Fermi velocity and Drude plasma energy of crystals of the CsCl type

Below, the Fermi velocity and Drude plasma energy of 6 crystals of the CsCl type are shown. These values were obtained from PBE calculations in SIESTA 5.4.2. Relaxation of the structures was done beforehand, with PBEsol.

```json
[
  {"crystal": "TaMo", "mean Fermi velocity (×10⁵ m/s)": 8.147, "Drude plasma energy (eV)": 8.205},
  {"crystal": "LuHg", "mean Fermi velocity (×10⁵ m/s)": 5.075, "Drude plasma energy (eV)": 5.077},
  {"crystal": "SrHg", "mean Fermi velocity (×10⁵ m/s)": 6.458, "Drude plasma energy (eV)": 5.108},
  {"crystal": "LuAg", "mean Fermi velocity (×10⁵ m/s)": 6.240, "Drude plasma energy (eV)": 5.338},
  {"crystal": "LuAu", "mean Fermi velocity (×10⁵ m/s)": 7.187, "Drude plasma energy (eV)": 5.889},
  {"crystal": "WMo", "mean Fermi velocity (×10⁵ m/s)": 6.483, "Drude plasma energy (eV)": 7.637}
]
```

Crystals with a higher Fermi velocity mostly have a higher Drude plasma energy as well. This is a tendency, not a strict rule. One exception is SrHg compared with LuAg: SrHg has the higher Fermi velocity of the two (6.458 ×10⁵ m/s against 6.240 ×10⁵ m/s), yet its Drude plasma energy is lower (5.108 eV against 5.338 eV). Of these crystals, 3 contain lutetium. Their mean Drude plasma energy is 5.435 eV. For the others, it is 6.983 eV.